# A table of crystals that contain gallium with their effective hole mass, effective electron mass, mean nearest-neighbour distance and minimum direct gap

For 9 crystals that contain gallium, the effective hole mass, effective electron mass, mean nearest-neighbour distance and minimum direct gap were calculated with PBE, using GPAW 26.7.0, and are collected in the table that follows.

| crystal | structure | hole mass (mₑ) | electron mass (mₑ) | mean nearest-neighbour distance (Å) | minimum direct gap (eV) |
|---|---|---|---|---|---|
| AlGa2As2P | I-4m2 | 0.15 | 0.07 | 2.448 | 1.05 |
| Lu2AlGaO6 | R3 | 2.59 | 0.38 | 1.997 | 4.04 |
| YGaP2 | P3m1 | 1.68 | 0.10 | 2.490 | 0.98 |
| Al2GaAs3 | I-4m2 | 0.17 | 0.08 | 2.485 | 1.10 |
| AlGa2As2P | P3m1 | 0.13 | 0.06 | 2.447 | 0.82 |
| Ga3AlAs4 | Pmm2 | 0.09 | 0.03 | 2.490 | 0.52 |
| LiGaO2 | P4/mmm | 1.25 | 0.12 | 1.956 | 0.52 |
| VGaC2 | R3m | 1.05 | 0.59 | 1.922 | 1.35 |
| AlGa3P4 | P-43m | 0.24 | 0.19 | 2.391 | 1.75 |

The effective electron mass and the mean nearest-neighbour distance tend to move in opposite directions: where the effective electron mass is larger, the mean nearest-neighbour distance is mostly smaller. Consider, as a counterexample, YGaP2 and AlGa2As2P (P3m1). The effective electron mass is 0.10 mₑ for YGaP2 and 0.06 mₑ for AlGa2As2P (P3m1), whereas the mean nearest-neighbour distance is 2.490 Å and 2.447 Å, so the mean nearest-neighbour distance of YGaP2 is larger despite its larger effective electron mass.